## Crystals of space group I4mm and their calculated formation energy, degree of spin polarisation near the Fermi level and density of states near the Fermi level

The table summarizes the formation energy, degree of spin polarisation near the Fermi level and density of states near the Fermi level computed for 6 crystals of space group I4mm, using the PBEsol method as implemented in GPAW 26.7.0.

| crystal | formation energy (eV/atom) | degree of spin polarisation (%) | DOS within 0.2 eV of the Fermi level (states/eV per atom) |
|---|---|---|---|
| LuVHg | 0.03 | 28.39 | 1.00 |
| BaIn2CoAg | -0.07 | 23.15 | 0.95 |
| BaCaVO4 | -2.73 | 83.93 | 0.37 |
| CaVPbO4 | -2.22 | 82.19 | 0.28 |
| CsFe2SiAs | -0.12 | 66.77 | 0.82 |
| CoNiPt | -0.04 | 65.25 | 1.09 |

The highest degree of spin polarisation near the Fermi level is found for BaCaVO4 (83.93 %), the lowest for BaIn2CoAg (23.15 %). A higher formation energy is generally accompanied by a lower degree of spin polarisation near the Fermi level, although the trend is not strict. This tendency is not followed by LuVHg and BaIn2CoAg. Although the formation energy of LuVHg is higher (0.03 eV/atom against -0.07 eV/atom), its degree of spin polarisation near the Fermi level of 28.39 % is higher than the 23.15 % of BaIn2CoAg.